### Change in volume per atom and substitution energy for a set of aluminium-doped crystals

Each row is one of 12 aluminium-doped crystals. The columns give the change in volume per atom and substitution energy. These are calculated values, obtained with PBEsol in the unnamed plane-wave code.

```
crystal	crystal structure	defect	change in volume (%)	substitution energy (eV)
YScSi2O7	C2	Al-doped, cell of 33 atoms	1.7	2.723
Co3PdSi4	R3	Al-doped, cell of 32 atoms	2.3	2.484
Ti5Si3	P6_3/mcm	Al-doped, cell of 48 atoms	0.6	1.568
ZrTiSi2Ge2	C2	Al-doped, cell of 36 atoms	0.5	0.410
CdP2	Pna2_1	Al-doped, cell of 24 atoms	-1.5	0.347
InTe	rock salt	Al-doped, cell of 32 atoms	-0.9	0.162
GaIn4Sb3As2	Cm	Al-doped, cell of 30 atoms	-1.2	-0.205
In2SbAs	P-4m2	Al-doped, cell of 32 atoms	-1.2	-0.213
HfPbO3	R3c	Al-doped, cell of 30 atoms	-4.1	-0.521
Ti	hcp	Al-doped, cell of 36 atoms	-0.3	-0.941
Mg3ZnO4	Pm-3m	Al-doped, cell of 64 atoms	0.5	-1.764
PbO2	Pbcn	Al-doped, cell of 24 atoms	-4.1	-3.271
```

- Sorting by substitution energy roughly sorts by change in volume per atom too. Crystals with a higher substitution energy mostly have a larger change in volume per atom.
- The trend does not hold for Al-doped CdP2 and Al-doped Mg3ZnO4. Substitution energy: 0.347 eV for Al-doped CdP2, −1.764 eV for Al-doped Mg3ZnO4. Change in volume per atom: −1.5 % for Al-doped CdP2, 0.5 % for Al-doped Mg3ZnO4. So Al-doped CdP2 has the higher substitution energy, but its change in volume per atom is smaller.
- 4 crystals in the table contain silicon. Their mean change in volume per atom is 1.3 %, against −1.6 % for the rest.

The defects listed have no charge. Their energies use the pure elements as the source and sink of atoms.